Each of the 14 crystals that contain chromium in the table was calculated with PBEsol in GPAW, and the columns give the net spin moment per atom and density of states near the Fermi level that came out.

```json
[
  {"crystal": "CrGe (P2_13)", "net moment per atom (μB)": 0.372, "DOS within 0.2 eV of the Fermi level (states/eV per atom)": 0.97},
  {"crystal": "NbCrSiC (R3m)", "net moment per atom (μB)": 0.108, "DOS within 0.2 eV of the Fermi level (states/eV per atom)": 0.91},
  {"crystal": "Cr2MoN3 (P-3m1)", "net moment per atom (μB)": 0.805, "DOS within 0.2 eV of the Fermi level (states/eV per atom)": 0.90},
  {"crystal": "Cr3NiSb4 (P-3m1)", "net moment per atom (μB)": 1.038, "DOS within 0.2 eV of the Fermi level (states/eV per atom)": 0.73},
  {"crystal": "Nb2CrFe (P4/mmm)", "net moment per atom (μB)": 0.068, "DOS within 0.2 eV of the Fermi level (states/eV per atom)": 0.70},
  {"crystal": "HfTiCr2N2 (Pm)", "net moment per atom (μB)": 0.160, "DOS within 0.2 eV of the Fermi level (states/eV per atom)": 0.68},
  {"crystal": "CrMoN2 (R-3m)", "net moment per atom (μB)": 0.654, "DOS within 0.2 eV of the Fermi level (states/eV per atom)": 0.65},
  {"crystal": "CrCo2Ge (Heusler)", "net moment per atom (μB)": 1.000, "DOS within 0.2 eV of the Fermi level (states/eV per atom)": 0.61},
  {"crystal": "CrAl2FeCo4 (R-3m)", "net moment per atom (μB)": 1.000, "DOS within 0.2 eV of the Fermi level (states/eV per atom)": 0.60},
  {"crystal": "Cr2AlCuSe6 (R3)", "net moment per atom (μB)": 0.460, "DOS within 0.2 eV of the Fermi level (states/eV per atom)": 0.55},
  {"crystal": "Sr2VCrO6 (P4/mmm)", "net moment per atom (μB)": 0.179, "DOS within 0.2 eV of the Fermi level (states/eV per atom)": 0.43},
  {"crystal": "MnCrO4 (Cmmm)", "net moment per atom (μB)": 0.152, "DOS within 0.2 eV of the Fermi level (states/eV per atom)": 0.35},
  {"crystal": "CrGe2S3 (Immm)", "net moment per atom (μB)": 0.667, "DOS within 0.2 eV of the Fermi level (states/eV per atom)": 0.26},
  {"crystal": "CrGaF5 (Immm)", "net moment per atom (μB)": 0.571, "DOS within 0.2 eV of the Fermi level (states/eV per atom)": 0.18}
]
```

The largest net spin moment per atom belongs to Cr3NiSb4 (1.038 μB), the smallest net spin moment per atom to Nb2CrFe (0.068 μB). Knowing the density of states near the Fermi level of a crystal in this table tells you little about its net spin moment per atom.